Computed values: density and mean nearest-neighbour distance of crystals with the rock-salt structure that contain chlorine

This table holds calculated density and mean nearest-neighbour distance for 7 crystals with the rock-salt structure that contain chlorine. The method was MS2, run in GPAW.

```json
[
  {"crystal": "CsCl", "density (g/cm³)": 3.3, "mean nearest-neighbour distance (Å)": 3.4978},
  {"crystal": "TlCl", "density (g/cm³)": 6.1, "mean nearest-neighbour distance (Å)": 3.1957},
  {"crystal": "NaCl", "density (g/cm³)": 2.2, "mean nearest-neighbour distance (Å)": 2.7927},
  {"crystal": "AgCl", "density (g/cm³)": 5.6, "mean nearest-neighbour distance (Å)": 2.7698},
  {"crystal": "RbCl", "density (g/cm³)": 2.8, "mean nearest-neighbour distance (Å)": 3.3022},
  {"crystal": "LiCl", "density (g/cm³)": 2.1, "mean nearest-neighbour distance (Å)": 2.5429},
  {"crystal": "AuCl", "density (g/cm³)": 9.1, "mean nearest-neighbour distance (Å)": 2.7685}
]
```

The table shows no clear relation between the density and the mean nearest-neighbour distance. For CsCl, the mean nearest-neighbour distance is 3.4978 Å. No other crystal here reaches that. At the other end stands LiCl, with 2.5429 Å.